Table of lattice parameter c and density of states near the Fermi level for crystals of space group Ccce

This table holds calculated lattice parameter c and density of states near the Fermi level for 8 crystals of space group Ccce, obtained with PBEsol in the unnamed plane-wave code. The mean atomic mass needed no calculation beyond the formula.

| crystal | c (Å) | DOS within 0.2 eV of the Fermi level (states/eV per atom) | mean atomic mass (u) |
|---|---|---|---|
| Al4Au | 5.6060 | 0.33 | 61.0 |
| Al4Cu | 5.5157 | 0.33 | 34.3 |
| In4Au | 6.3879 | 0.38 | 131.2 |
| Al4Pt | 5.5306 | 0.38 | 60.6 |
| AuBi4 | 6.7398 | 0.39 | 206.6 |
| CuSn4 | 6.2798 | 0.43 | 107.7 |
| In4Ni | 6.0677 | 0.50 | 103.6 |
| Al4Co | 5.4559 | 0.67 | 33.4 |

At the top of the range in lattice parameter c stood AuBi4 with 6.7398 Å, and at the bottom Al4Co with 5.4559 Å. Sorted by mean atomic mass, the crystals stood in exactly the same order as sorted by lattice parameter c, with no exception. Averaged over the 4 crystals that contain aluminium, the lattice parameter c was 5.5271 Å, compared with 6.3688 Å for the others.